### Computed volume per atom and formation energy, crystals of space group Pmm2

We calculate the volume per atom and formation energy of 13 crystals of space group Pmm2 with WC, using SIESTA 5.4.2, and collect the results in the table below.

| crystal | volume per atom (Å³) | formation energy (eV/atom) |
|---|---|---|
| SnPb3S4 | 25.69 | -0.6208 |
| ZrTi2Pb3O9 | 13.25 | -2.5265 |
| GaIn3As4 | 27.31 | -0.2320 |
| Lu2Al3In3 | 20.56 | -0.3636 |
| ZrTi3Si2Ge2 | 16.00 | -0.5567 |
| GaIn3P4 | 24.46 | -0.2340 |
| Ga2In2AsP3 | 23.70 | -0.2635 |
| HfWO5 | 14.11 | -2.6569 |
| BaZr2SnO6 | 14.55 | -3.1191 |
| In2B2AsP3 | 18.43 | 0.0663 |
| TiNbGe2 | 16.34 | -0.3883 |
| Sr2TaBiO6 | 16.58 | -2.6309 |
| GaIn3Sb4 | 33.64 | -0.0795 |

GaIn3Sb4 shows the largest volume per atom in the table, at 33.64 Å³, while ZrTi2Pb3O9 has the smallest, at 13.25 Å³. As a rule, where the volume per atom is larger, the formation energy is higher too.

One departure is seen for SnPb3S4, whose volume per atom of 25.69 Å³ is larger than the 18.43 Å³ of In2B2AsP3, while its formation energy of -0.6208 eV/atom is lower than the 0.0663 eV/atom of In2B2AsP3. Averaging the volume per atom gives 27.28 Å³ over the 4 crystals that contain gallium and 17.28 Å³ over the others. A nearly equal volume per atom (16.34 Å³ for TiNbGe2, 16.58 Å³ for Sr2TaBiO6) does not bring a similar formation energy here, since the values are -0.3883 eV/atom and -2.6309 eV/atom.